The following table summarises densities of states near the Fermi level for 8 crystals of two elements. The values were computed in Elk at the PBE level. Structures relaxed previously with PBEsol were used for these calculations. Mean atomic masses were determined from the formulae and are not outputs of the calculations.

```json
[
  {"crystal": "AgPt3 (Cmmm)", "mean atomic mass (u)": 173.3, "DOS within 0.2 eV of the Fermi level (states/eV per atom)": 0.9},
  {"crystal": "TaAs (rock salt)", "mean atomic mass (u)": 127.9, "DOS within 0.2 eV of the Fermi level (states/eV per atom)": 0.8},
  {"crystal": "AlTl (Cmmm)", "mean atomic mass (u)": 115.7, "DOS within 0.2 eV of the Fermi level (states/eV per atom)": 0.4},
  {"crystal": "AsTe (rock salt)", "mean atomic mass (u)": 101.3, "DOS within 0.2 eV of the Fermi level (states/eV per atom)": 0.5},
  {"crystal": "TaNi3 (Fm-3m)", "mean atomic mass (u)": 89.3, "DOS within 0.2 eV of the Fermi level (states/eV per atom)": 1.1},
  {"crystal": "Al3W (I4/mmm)", "mean atomic mass (u)": 66.2, "DOS within 0.2 eV of the Fermi level (states/eV per atom)": 0.7},
  {"crystal": "TiCu (P4/nmm)", "mean atomic mass (u)": 55.7, "DOS within 0.2 eV of the Fermi level (states/eV per atom)": 0.6},
  {"crystal": "Mn6O (P-31m)", "mean atomic mass (u)": 49.4, "DOS within 0.2 eV of the Fermi level (states/eV per atom)": 1.1}
]
```

No clear relation between the mean atomic mass and the density of states near the Fermi level is found in this table.